The table lists the density and minimum optical phonon frequency of 12 crystals that contain caesium. All values were calculated with SevenNet-0 in SevenNet 0.13.0.

| crystal | structure | density (g/cm³) | min. optical phonon at Γ (cm⁻¹) |
|---|---|---|---|
| CsYTi2O6 | P4/mmm | 5.50 | -241.83 |
| CsLaTiNbO6 | F-43m | 6.28 | -171.69 |
| Cs2Ga2SO3 | R-3m | 4.45 | -153.81 |
| CsRbGe2Br6 | P4/mmm | 4.07 | -104.97 |
| Cs2InAuBr6 | Fm-3m | 5.00 | -68.95 |
| Cs2InCuBr6 | Fm-3m | 4.69 | -38.68 |
| CsKNClO8 | I-4m2 | 2.84 | 12.07 |
| Cs6IBrO2 | P4/mmm | 4.23 | 15.73 |
| Cs4TiGeCl12 | R-3m | 3.00 | 17.90 |
| Cs2BaV4O12 | P4/mmm | 3.36 | 19.08 |
| Cs2AgAsCl6 | Fm-3m | 3.68 | 32.75 |
| Cs2CaV4O12 | P4/mmm | 3.30 | 42.37 |

Cs2CaV4O12 has the highest minimum optical phonon frequency of the table, 42.37 cm⁻¹. CsYTi2O6 has the lowest, -241.83 cm⁻¹. Crystals with a higher minimum optical phonon frequency mostly have a lower density. Cs2AgAsCl6 and CsKNClO8 go against this tendency. Cs2AgAsCl6 has the higher minimum optical phonon frequency, 32.75 cm⁻¹ against 12.07 cm⁻¹. Yet its density is higher, 3.68 g/cm³ against 2.84 g/cm³. Split the table into the 3 crystals that contain titanium and the others. The mean minimum optical phonon frequency is -131.87 cm⁻¹ in the first group. It is -27.16 cm⁻¹ in the second. In the table, a minus sign marks a frequency as imaginary. Any imaginary frequency means the structure is not stable as given.